Computed minimum optical phonon frequency, elastic constant C33, density and elastic constant C13 for crystals of space group I4mm

We consider 9 crystals of space group I4mm. Their minimum optical phonon frequency, elastic constant C33, density and elastic constant C13 were calculated at the PET-MAD-S 1.6 level with UPET and are listed in the table.

<table>
<tr><th>crystal</th><th>min. optical phonon at Γ (cm⁻¹)</th><th>C33 (GPa)</th><th>density (g/cm³)</th><th>C13 (GPa)</th></tr>
<tr><td>Ti2VC2N</td><td>178</td><td>525.60</td><td>5.32</td><td>108.08</td></tr>
<tr><td>BaCu2AsP</td><td>52</td><td>69.26</td><td>6.16</td><td>53.01</td></tr>
<tr><td>WSiGe</td><td>188</td><td>412.76</td><td>11.11</td><td>95.10</td></tr>
<tr><td>AlGaInN3</td><td>102</td><td>222.08</td><td>6.45</td><td>116.27</td></tr>
<tr><td>AlGaInAs3</td><td>43</td><td>107.40</td><td>5.58</td><td>33.21</td></tr>
<tr><td>AlGaInP3</td><td>55</td><td>129.05</td><td>4.35</td><td>36.31</td></tr>
<tr><td>AlGaInSb3</td><td>34</td><td>82.33</td><td>5.93</td><td>23.32</td></tr>
<tr><td>ScAlGaN3</td><td>146</td><td>372.10</td><td>5.23</td><td>153.57</td></tr>
<tr><td>ScInBiN3</td><td>86</td><td>102.72</td><td>8.28</td><td>106.98</td></tr>
</table>

Among these crystals, ScAlGaN3 has the highest elastic constant C13, 153.57 GPa, and AlGaInSb3 the lowest, 23.32 GPa. Crystals with a higher elastic constant C13 tend to have a higher minimum optical phonon frequency as well, although the trend is not strict.

An example that departs from the trend is AlGaInN3. Its elastic constant C13 of 116.27 GPa lies above the 95.10 GPa of WSiGe, yet its minimum optical phonon frequency is lower: 102 cm⁻¹ against 188 cm⁻¹. The 4 crystals that contain nitrogen have a mean elastic constant C13 of 121.22 GPa, the others one of 48.19 GPa. For Ti2VC2N and ScInBiN3, the elastic constant C13 is nearly the same, 108.08 GPa and 106.98 GPa, whereas the minimum optical phonon frequency differs clearly, 178 cm⁻¹ compared with 86 cm⁻¹.

Whether each of these crystals can actually be made is not shown by such calculations. Some of them are known only on paper.